## Worked example: surface energy and work function of films with (110) faces that contain copper

Here we look at 7 films with (110) faces that contain copper. For each one, the surface energy and work function were calculated with r2SCAN, using VASP.

```
crystal        crystal structure    film  surface energy (J/m²)  work function (eV)
NiCu2(110)              fluorite   9.4 Å                  1.456               4.822
Al4Ni5Cu(110)             P4/mmm   8.1 Å                  1.795               4.812
Ti2CuRu(110)              P4/mmm   6.5 Å                  2.096               4.385
Al3Cu2Ag(110)               P2/m   9.5 Å                  0.792               4.352
AlCuRu(110)         half-Heusler   4.0 Å                  1.385               4.243
SrCu2Sb2(110)             P4/nmm   9.0 Å                  0.654               4.083
MgCuSb(110)         half-Heusler  10.9 Å                  0.842               4.014
```

The highest surface energy in this table is that of Ti2CuRu(110), 2.096 J/m², while the lowest is that of SrCu2Sb2(110), 0.654 J/m². Broadly speaking, where the surface energy is higher, the work function is larger as well. Not every pair follows this. The work function of Ti2CuRu(110) (4.385 eV) is smaller than that of NiCu2(110) (4.822 eV), even though Ti2CuRu(110) has a higher surface energy, 2.096 J/m² against 1.456 J/m².